### Data for crystals of space group P2/m that contain oxygen: calculated lattice parameter b, effective electron mass, density and Debye temperature

The table below lists the lattice parameter b, effective electron mass, density and Debye temperature of 9 crystals of space group P2/m that contain oxygen. All values were calculated with PBE in VASP 6.6.1.

```json
[
  {"crystal": "Si3SnO8", "b (Å)": 2.83, "electron mass (mₑ)": 0.388, "density (g/cm³)": 5.0, "elastic Debye temperature (K)": 872},
  {"crystal": "Ca4SnPbO8", "b (Å)": 3.36, "electron mass (mₑ)": 0.424, "density (g/cm³)": 5.2, "elastic Debye temperature (K)": 454},
  {"crystal": "GaInCu2O4", "b (Å)": 3.19, "electron mass (mₑ)": 0.456, "density (g/cm³)": 6.1, "elastic Debye temperature (K)": 388},
  {"crystal": "Ba4SnPbO8", "b (Å)": 3.57, "electron mass (mₑ)": 0.496, "density (g/cm³)": 6.7, "elastic Debye temperature (K)": 284},
  {"crystal": "AlInCu2O4", "b (Å)": 3.10, "electron mass (mₑ)": 0.544, "density (g/cm³)": 5.7, "elastic Debye temperature (K)": 444},
  {"crystal": "InCu2BiO4", "b (Å)": 3.53, "electron mass (mₑ)": 0.567, "density (g/cm³)": 6.7, "elastic Debye temperature (K)": 271},
  {"crystal": "ScInCu2O4", "b (Å)": 3.30, "electron mass (mₑ)": 0.649, "density (g/cm³)": 5.3, "elastic Debye temperature (K)": 377},
  {"crystal": "HfSi3O8", "b (Å)": 2.83, "electron mass (mₑ)": 0.742, "density (g/cm³)": 5.9, "elastic Debye temperature (K)": 821},
  {"crystal": "ZrSi3O8", "b (Å)": 2.83, "electron mass (mₑ)": 0.825, "density (g/cm³)": 4.5, "elastic Debye temperature (K)": 914}
]
```

As a rule, crystals with a higher Debye temperature have a smaller lattice parameter b, though the tendency is not strict. One exception is Ca4SnPbO8. Its Debye temperature is higher than that of GaInCu2O4 (454 K against 388 K), yet its lattice parameter b is larger (3.36 Å against 3.19 Å).